## Table of density of states near the Fermi level and work function for films that contain germanium

Below are the density of states near the Fermi level and work function of 18 films that contain germanium, all computed with PBE using CP2K 2026.2. All crystal structures had been relaxed with another method, PBEsol, before these runs.

| crystal | crystal structure | film | DOS within 0.2 eV of the Fermi level (states/eV per atom) | work function (eV) |
|---|---|---|---|---|
| LaPd2Ge2(100) | I4/mmm | 8.7 Å | 0.624 | 3.785 |
| TiNbGe4(110) | F222 | 8.6 Å | 0.665 | 4.120 |
| ZrGe2(010) | Cmcm | 14.9 Å | 0.317 | 4.197 |
| ZrTiSi2Ge2(100) | C2 | 6.6 Å | 0.569 | 4.236 |
| TiTaSi3Ge(110) | – | 8 Å, Ge at the surface | 0.527 | 4.282 |
| CoPdGe2(100) | Pmn2_1 | 10.2 Å | 0.499 | 4.462 |
| FeGe(001) | P2_13 | 4.6 Å | 0.811 | 4.500 |
| CoNiSi2Ge2(11-20) | R-3m | 5.8 Å | 0.644 | 4.553 |
| PtGe2(001) | Pnnm | 7.3 Å | 0.517 | 4.555 |
| Co3Ge2(11-20) | P-6m2 | 3.9 Å | 1.255 | 4.624 |
| SiGeC(11-20) | P3m1 | 5.0 Å | 0.456 | 4.624 |
| NiPdSiGe(100) | Pmn2_1 | 3.4 Å | 0.538 | 4.644 |
| PdPtSiGe(100) | Pmn2_1 | 7.2 Å | 0.393 | 4.681 |
| WGe2(100) | I4/mmm | 5.0 Å | 0.490 | 4.688 |
| TaWSi3Ge(010) | Amm2 | 4.6 Å | 0.784 | 4.711 |
| MoSiGe(100) | I4mm | 6.5 Å | 0.757 | 4.736 |
| CoNiSiGe(110) | Pmm2 | 8.9 Å | 0.659 | 4.752 |
| Pt2SiGe(100) | Pmn2_1 | 5.4 Å | 0.452 | 4.758 |

In this table, work function and density of states near the Fermi level show no clear relation.